# Band gap, elastic constant C12 and mean nearest-neighbour distance of crystals that contain selenium

I run r2SCAN calculations in the unnamed plane-wave code for 14 crystals that contain selenium, and the table shows the resulting band gap, elastic constant C12 and mean nearest-neighbour distance.

```
crystal	structure	band gap (eV)	C12 (GPa)	mean nearest-neighbour distance (Å)
ZnAlSeN	R3m	0.000	64	2.0869
Ni2SeS	P-6m2	0.000	136	2.4120
BeCd2Se2S	I-4m2	1.722	31	2.4174
PdSe2	Pa-3	0.000	88	2.4657
AlGaIn2Se6	P-6m2	0.000	69	2.5799
Cd2HgSe2S	P3m1	0.177	43	2.6062
MgInAsSe	R3m	1.030	39	2.6080
GeSe	R3m	0.471	28	2.6245
HgSe	zinc blende	0.000	45	2.6776
Mg3Te2Se	P3m1	2.522	30	2.6835
ScSe	rock salt	0.000	27	2.7303
ZrSe2	fluorite	0.000	46	2.8509
CaSn3Se3S	Pm-3m	0.000	16	2.9769
LaSe	rock salt	0.000	20	3.0536
```

I see a tendency for the elastic constant C12 to be lower in crystals whose mean nearest-neighbour distance is larger. Compare ZrSe2 with BeCd2Se2S. The mean nearest-neighbour distance is 2.8509 Å for ZrSe2 and 2.4174 Å for BeCd2Se2S. The elastic constant C12 is 46 GPa and 31 GPa. So ZrSe2 has the larger mean nearest-neighbour distance and yet the higher elastic constant C12. One more counterexample involves ZnAlSeN and PdSe2. For ZnAlSeN the mean nearest-neighbour distance is 2.0869 Å, and for PdSe2 it is 2.4657 Å, so PdSe2 has the larger mean nearest-neighbour distance, but the elastic constant C12 of PdSe2 (88 GPa) is higher than that of ZnAlSeN (64 GPa). Nearly the same mean nearest-neighbour distance, 2.4120 Å for Ni2SeS and 2.4174 Å for BeCd2Se2S, comes here with clearly different values of elastic constant C12: 136 GPa and 31 GPa. Ni2SeS has the highest elastic constant C12 in the table, 136 GPa, and CaSn3Se3S the lowest, 16 GPa.